Minimum direct gaps of crystals of four elements

The values in this table are minimum direct gaps for 12 crystals of four elements, calculated in Quantum ESPRESSO at the PBE level. Before these calculations, the structures had been relaxed with a different method, PBEsol. Unlike the other columns, the mean atomic mass does not depend on the calculations. It is given by the formula.

```
crystal,structure,mean atomic mass (u),minimum direct gap (eV)
BaSrZr2O6,P4/mmm,50.3,3.55
Zr2GaAuO6,Pmm2,54.5,0.67
ZrHf2Si3N8,P1,46.0,2.73
Al3In2BN6,Cm,33.8,1.66
Zn3AlInO6,R3m,39.4,1.42
Li6NbAsO8,P2,21.1,3.48
LuAlGa2O6,R3,43.7,3.84
HfGe2SnO8,Cmm2,47.5,1.84
ScIn2B3N6,P31m,32.6,1.85
NaAgH2O2,Pma2,27.5,1.44
Sc3AlIn2N6,Cm,39.6,1.53
ZrHfSn2O6,Fm-3m,60.3,1.78
```

For these crystals, knowing the mean atomic mass does not help much in guessing the minimum direct gap.